### Computed minimum direct gap and mean nearest-neighbour distance in sheets that contain tellurium

For 10 sheets that contain tellurium, the minimum direct gap and mean nearest-neighbour distance were calculated with PBEsol in GPAW, and the results are collected in the table.

```
crystal        minimum direct gap (eV)  mean nearest-neighbour distance (Å)
Bi2As2Te5Se                      0.937                               2.8005
Bi2Sb2Te5S                       0.952                               2.9576
SnPbTe2                          0.777                               2.9328
PbSb2Te4                         0.988                               3.0556
Ga2BiSbTe3Se3                    0.741                               2.6121
Sc2Sb2Te5S                       0.835                               2.7550
PbPTe3                           1.129                               2.5782
Mo3TeSe5                         1.497                               2.5343
BiAsTe2Se                        0.856                               2.8374
Sb2As2Te5Se                      0.527                               2.8158
```

No consistent pattern links the mean nearest-neighbour distance to the minimum direct gap in these data. On average, the minimum direct gap is 0.809 eV for the 5 crystals that contain antimony and 1.039 eV for the rest. The largest minimum direct gap in the table belongs to Mo3TeSe5 (1.497 eV), the smallest to Sb2As2Te5Se (0.527 eV).